**Band gap, Debye temperature and estimated Vickers hardness in crystals of space group Imm2 that contain phosphorus**

The band gap, Debye temperature and estimated Vickers hardness of 7 crystals of space group Imm2 that contain phosphorus were calculated with PBEsol in Quantum ESPRESSO and are tabulated below.

| crystal | band gap (eV) | elastic Debye temperature (K) | estimated Vickers hardness (GPa) |
|---|---|---|---|
| GaB2P3 | 0.351 | 728.05 | 16 |
| Al3AsP2 | 1.331 | 470.09 | 7 |
| Al3AsPN | 0.406 | 506.76 | 8 |
| Al3SbAsP | 1.011 | 369.27 | 6 |
| AlB2P3 | 0.271 | 789.25 | 14 |
| Al2BP3 | 0.718 | 633.41 | 9 |
| Al2GaSbP2 | 0.697 | 381.70 | 6 |

Of the crystals listed, Al3AsP2 has the largest band gap (1.331 eV) and AlB2P3 the smallest band gap (0.271 eV). A larger band gap tends to go with a lower Debye temperature. Al3AsP2 departs from this: its band gap is larger than that of Al3SbAsP (1.331 eV against 1.011 eV), yet its Debye temperature is higher (470.09 K against 369.27 K).